# Summary of formation energy and mean nearest-neighbour distance across crystals that contain silicon

Calculated formation energy and mean nearest-neighbour distance for 12 crystals that contain silicon are tabulated here. Method: PBE, program: the unnamed code. The mean atomic mass is not a calculated result. It follows from the formula.

| crystal | structure | formation energy (eV/atom) | mean atomic mass (u) | mean nearest-neighbour distance (Å) |
|---|---|---|---|---|
| TaPt2Si | Pmc2_1 | -0.5903 | 150 | 2.531 |
| Ti2NiIrSi2 | P2_1/m | -0.9037 | 67 | 2.433 |
| NiPdSiGe | Pmn2_1 | -0.4009 | 66 | 2.407 |
| ZrSiSnC | P3m1 | 0.5422 | 63 | 2.298 |
| Ni7IrSi6Ge2 | Pm | -0.4671 | 57 | 2.319 |
| TiTaNbSi6 | P2 | -0.5453 | 54 | 2.575 |
| HfSiO4 | F-43m | -3.0275 | 45 | 1.684 |
| Si5Ge3 | P1 | 0.1731 | 45 | 2.383 |
| CoNi2RuSi8 | R-3m | -0.3864 | 42 | 2.345 |
| ZrHfSiGeO8 | I-4 | -2.7800 | 42 | 1.800 |
| HfSi5C6 | Pm | -0.1358 | 33 | 1.913 |
| MgSiN2 | R3m | -0.7941 | 20 | 1.794 |

Crystals with a larger mean nearest-neighbour distance mostly have a higher mean atomic mass. The comparison between TiTaNbSi6 and NiPdSiGe breaks the pattern. The mean nearest-neighbour distance is 2.575 Å for TiTaNbSi6 and 2.407 Å for NiPdSiGe, but the mean atomic mass of TiTaNbSi6, 54 u, is lower than the 66 u found for NiPdSiGe. TiTaNbSi6 has the largest mean nearest-neighbour distance (2.575 Å), HfSiO4 the smallest (1.684 Å).